Shear modulus, bulk modulus, maximum zone-centre phonon frequency without LO shift and mean nearest-neighbour distance of crystals that contain copper

For 9 crystals that contain copper, the shear modulus, bulk modulus, maximum zone-centre phonon frequency without LO shift and mean nearest-neighbour distance were calculated with PBEsol in VASP 6.6.1 and collected in the table below.

```
crystal      structure  shear modulus (GPa)  bulk modulus (GPa)  max. phonon at Γ, no LO shift (cm⁻¹)  mean nearest-neighbour distance (Å)
GaCuW2O8            P2                   68              175.21                                   851                                 1.89
Cu3PSe4          P-43m                   24               73.38                                   308                                 2.35
Cu2HgSiTe3S         Cm                   24               59.17                                   439                                 2.40
CoCu3             Cmmm                   71              180.36                                   279                                 2.45
Al2NiCu            R3m                   54              124.71                                   362                                 2.47
TiZnCu2        Heusler                   58              147.92                                   262                                 2.56
LaCu5           P6/mmm                   35              112.27                                   248                                 2.57
NbCu2Ir         P4/mmm                   51              216.55                                   241                                 2.62
TiTaCu2        Heusler                   30              174.84                                   236                                 2.65
```

In most pairs of crystals, the one with the higher maximum zone-centre phonon frequency without LO shift had the smaller mean nearest-neighbour distance. Cu2HgSiTe3S and Cu3PSe4 did not fit this. The maximum zone-centre phonon frequency without LO shift of Cu2HgSiTe3S was higher (439 cm⁻¹ against 308 cm⁻¹), but its mean nearest-neighbour distance, 2.40 Å, was larger than the 2.35 Å of Cu3PSe4. The mean nearest-neighbour distance was largest for TiTaCu2 and smallest for GaCuW2O8, with values of 2.65 Å and 1.89 Å.